# Calculated density of states near the Fermi level and work function for films with (11-20) faces that contain nitrogen

The table lists 7 films with (11-20) faces that contain nitrogen with their density of states near the Fermi level and work function. All values were calculated with LDA in GPAW. Structural relaxation was done first, with PBEsol, not with the method used for the values here.

```
crystal        crystal structure    film  DOS within 0.2 eV of the Fermi level (states/eV per atom)  work function (eV)
WN(11-20)                WC type  14.2 Å                                                      0.487               4.780
WMoN(11-20)                  R3m   7.2 Å                                                      0.802               4.562
TaNbN2(11-20)              P-6m2   5.9 Å                                                      0.535               4.430
TaN(11-20)               WC type   4.4 Å                                                      0.961               4.410
NbN(11-20)               WC type  13.2 Å                                                      0.376               4.326
TiVCN(11-20)                 R3m   8.8 Å                                                      0.422               4.135
Ca2N(11-20)                 R-3m   5.3 Å                                                      0.629               2.569
```

There is no clear link between density of states near the Fermi level and work function in this table. Of all the crystals here, WN(11-20) has the largest work function: 4.780 eV. At the other end sits Ca2N(11-20), with 2.569 eV.